# Formation energy and maximum atomic spin moment of crystals that contain carbon: calculated values

Listed below are the formation energy and maximum atomic spin moment of 10 crystals that contain carbon. All values were calculated at the PBE level, with GPAW 26.7.0 used throughout.

| crystal | structure | formation energy (eV/atom) | max. spin moment of an atom (μB) |
|---|---|---|---|
| CeB2C2 | P4/mbm | -0.4780 | 0.40 |
| Co3PbC | Pm-3m | 0.2474 | 0.77 |
| HfVSi8C10 | Cm | -0.0855 | 0.81 |
| Ti2TaCrC4 | Cmmm | -0.5968 | 1.52 |
| ScCr5Sn2C2 | I4/mmm | -0.0257 | 1.82 |
| TiCrCN | R3m | -0.7220 | 1.94 |
| Zr4Cr2C3N3 | P4mm | -0.8784 | 2.36 |
| Mn3Zn2Cr3C2 | P4mm | 0.0539 | 2.36 |
| Mn6GaPbC2 | P4/mmm | 0.0362 | 2.36 |
| ScMn5Sn2C2 | I4/mmm | -0.0399 | 2.91 |

Of all entries, ScMn5Sn2C2 has the largest maximum atomic spin moment and CeB2C2 the smallest, with 2.91 μB and 0.40 μB respectively. From the values obtained, no clear connection between the formation energy and the maximum atomic spin moment is found. Averaged over the 3 crystals that contain manganese, the maximum atomic spin moment is 2.54 μB. For the remaining crystals, the average is 1.37 μB.